For 11 point defects in crystals that contain beryllium, we calculated the density of states near the Fermi level and maximum shift of a host atom using PBEsol as implemented in VASP, and the results are collected here.

\begin{tabular}{lrrrr}
\hline
crystal & crystal structure & defect & DOS within 0.4 eV of the Fermi level (states/eV per atom) & max. shift of a host atom (Å) \\
\hline
MnBe2Co & Heusler & Mn vacancy, cell of 31 atoms & 0.5 & 0.186 \\
LiBeCuIr & F-43m & Be-on-Ir antisite, cell of 32 atoms & 0.3 & 0.090 \\
BeFeNiSi & F-43m & Be-on-Ni antisite, cell of 32 atoms & 0.5 & 0.037 \\
HfBe2 & P6/mmm & Hf vacancy, cell of 35 atoms & 0.6 & 0.115 \\
TiBe12 & I4/mmm & Be vacancy (12-fold site), cell of 25 atoms & 0.2 & 0.120 \\
Be3Ni & I4/mmm & H interstitial, cell of 37 atoms & 0.2 & 0.073 \\
TaVBe2B2 & P-6m2 & Ta-on-Be antisite, cell of 24 atoms & 0.4 & 0.330 \\
TiVBe4 & F-43m & Ti vacancy, cell of 23 atoms & 0.8 & 0.161 \\
BeAuSb & Cmc2\_1 & Au-on-Sb antisite, cell of 24 atoms & 0.2 & 0.354 \\
Be2AlGaIr4 & R-3m & Be vacancy, cell of 31 atoms & 0.5 & 0.050 \\
BeGeAs2 & P3m1 & As-on-Ge antisite, cell of 36 atoms & 0.1 & 0.062 \\
\hline
\end{tabular}

We find no clear connection between the density of states near the Fermi level and the maximum shift of a host atom in this set. The Ti vacancy in TiVBe4 shows the highest density of states near the Fermi level in the table, at 0.8 states/eV per atom, while the As-on-Ge antisite in BeGeAs2 shows the lowest, at 0.1 states/eV per atom.